**Computed bulk modulus, density and Young's modulus in a set of crystals of three elements**

This table holds calculated bulk modulus, density and Young's modulus for 8 crystals of three elements. The method was rigid-ion Morse, and the program LAMMPS.

```
crystal	bulk modulus (GPa)	density (g/cm³)	Young's modulus (GPa)
MgZn3O4 (P4/mmm)	184	6.4	275
Ba2ZrO4 (I4/mmm)	111	6.0	141
Ti2Sn3O10 (P4_2/mnm)	219	6.0	310
Zn2NiO3 (Imm2)	149	5.6	102
MgZn6O7 (Cm)	147	5.3	102
MgCo5O6 (Cm)	117	4.8	91
Ti2SnO6 (C222)	83	2.8	37
TiSiO4 (F-43m)	109	1.9	93
```

The data show that a higher Young's modulus is usually found alongside a higher density. One departure from this concerns MgZn3O4 and Ti2Sn3O10. Although the density of MgZn3O4 is higher, at 6.4 g/cm³ against 6.0 g/cm³, its Young's modulus is lower, at 275 GPa against 310 GPa.